For 11 crystals that contain copper, the density, maximum zone-centre phonon frequency without LO shift and Fermi velocity given here were calculated with PBEsol, using CP2K 2026.2.

```
crystal	structure	density (g/cm³)	max. phonon at Γ, no LO shift (cm⁻¹)	mean Fermi velocity (×10⁵ m/s)
CuPt2	I4/mmm	18.0	244.10	3.501
CuAu2	I4/mmm	16.7	216.22	10.090
Cu3Pt	Cu3Au type	12.9	243.27	5.242
Hf2Cu	I4/mmm	12.8	162.85	3.992
CuPd	CsCl type	10.7	227.90	3.079
CuAgPdGe	F-43m	9.8	178.44	7.414
AlCuAgPd	F-43m	8.9	258.87	10.811
ZrCu	CsCl type	7.6	160.35	3.058
TiCu	P4/mmm	6.7	241.03	3.845
CuGeTeSe	P4/mmm	6.7	148.99	6.102
GaCuSO	P3m1	5.0	357.38	3.860
```

No consistent relation between the Fermi velocity and the density can be seen in these data. The Fermi velocity ranges from 3.058 ×10⁵ m/s for ZrCu to 10.811 ×10⁵ m/s for AlCuAgPd.